## Calculated densities of states near the Fermi level of crystals of three elements

We calculated the densities of states near the Fermi level of 14 crystals of three elements with vdW-DF-cx as implemented in SIESTA 5.4.2, and the table that follows reports the values obtained. All calculations start from crystal structures that had been relaxed beforehand with PBEsol. The column giving the mean atomic mass is determined by the formula of each crystal rather than by the calculations.

| crystal | mean atomic mass (u) | DOS within 0.2 eV of the Fermi level (states/eV per atom) |
|---|---|---|
| Si2GeC (Pmn2_1) | 35 | 0.125 |
| CoPdSi4 (R-3m) | 46 | 0.177 |
| HfWN2 (P-6m2) | 98 | 0.181 |
| HfTiSi2 (Pmc2_1) | 71 | 0.266 |
| ZrTa2C3 (P-3m1) | 82 | 0.284 |
| TaSiC2 (P6_3mc) | 58 | 0.335 |
| HfNb3N4 (R-3m) | 64 | 0.395 |
| HfW2N3 (P-3m1) | 98 | 0.402 |
| LuCd2Pt (P4/mmm) | 149 | 0.486 |
| ZrCo2Si2 (I4/mmm) | 53 | 0.508 |
| FeMoB (P-62m) | 54 | 0.555 |
| MnGaCo2 (Heusler) | 61 | 0.571 |
| HfV2N3 (P-3m1) | 54 | 0.692 |
| FeCo2Ni (P4/mmm) | 58 | 0.968 |

Comparing the mean atomic mass with the density of states near the Fermi level, we find no consistent pattern in these data. The calculated density of states near the Fermi level reaches its largest value for FeCo2Ni, namely 0.968 states/eV per atom, and its smallest for Si2GeC, namely 0.125 states/eV per atom. Splitting the table into the 3 crystals that contain carbon and the rest, we obtain mean density of states near the Fermi level values of 0.248 states/eV per atom and 0.473 states/eV per atom, respectively.